Calculations with VASP at the HSE06 level furnish the minimum direct gap, electron affinity and ionisation energy of the 9 single layers collected in the following table. The crystal structures had previously been relaxed with PBE+D3(BJ).

```
crystal     minimum direct gap (eV)  electron affinity (eV)  ionisation energy (eV)
MgCdCl4                       5.729                    3.17                   8.865
GaSe                          3.056                    3.39                   6.345
GaS                           3.716                    3.50                   6.864
GaTe                          2.620                    3.51                   5.722
As                            2.858                    3.54                   5.734
ZnPTe3                        1.214                    4.07                   5.285
NbAlBr2N2                     2.999                    4.10                   6.188
Bi2Se2S                       1.791                    4.87                   6.422
ZrHf3Se4S4                    1.465                    4.95                   6.311
```

The electron affinity and the minimum direct gap broadly move in opposite directions: where the one is larger, the other is usually smaller. Compare NbAlBr2N2 with GaTe: the electron affinity is larger for NbAlBr2N2 (4.10 eV, against 3.51 eV), whereas the minimum direct gap is larger (2.999 eV, against 2.620 eV). At 4.95 eV, the electron affinity of ZrHf3Se4S4 is the largest in the table, whereas that of MgCdCl4, at 3.17 eV, is the smallest. The 3 crystals that contain sulfur have a mean electron affinity of 4.44 eV, the remainder one of 3.63 eV.